## Calculated shear modulus, longitudinal speed of sound, Debye temperature and band gap of crystals of space group Pmm2 that contain oxygen

The following table contains the shear modulus, longitudinal speed of sound, Debye temperature and band gap of 8 crystals of space group Pmm2 that contain oxygen. These values were obtained by calculation with PBEsol, run in the unnamed plane-wave code.

\begin{tabular}{lrrrr}
\hline
crystal & shear modulus (GPa) & longitudinal speed of sound (km/s) & elastic Debye temperature (K) & band gap (eV) \\
\hline
RbLaSeO & 11.0 & 3.17 & 170.6 & 1.094 \\
Ca2In2O5 & 32.3 & 5.39 & 353.5 & 1.287 \\
BaSrZr2O6 & 81.0 & 6.72 & 509.0 & 3.244 \\
HfTi2WO8 & 33.1 & 5.75 & 344.8 & 0.000 \\
RbCeSeO & 10.6 & 3.13 & 166.6 & 0.000 \\
BaSrHfTiO6 & 91.1 & 6.31 & 509.0 & 2.554 \\
BaZr2SnO6 & 64.6 & 6.00 & 442.7 & 2.780 \\
SrTi2PbO6 & 71.7 & 5.72 & 472.2 & 2.080 \\
\hline
\end{tabular}

Averaged over the 3 crystals that contain barium, the band gap was 2.859 eV, and over the remaining ones 0.892 eV. The table showed a tendency for the Debye temperature to be higher in crystals where the band gap was larger. One exception was RbLaSeO, whose band gap of 1.094 eV was larger than the 0.000 eV of HfTi2WO8, while its Debye temperature, 170.6 K, was lower than that of HfTi2WO8, 344.8 K.

It should be kept in mind that calculations of this kind did not establish that each crystal could be prepared, and some existed only in theory.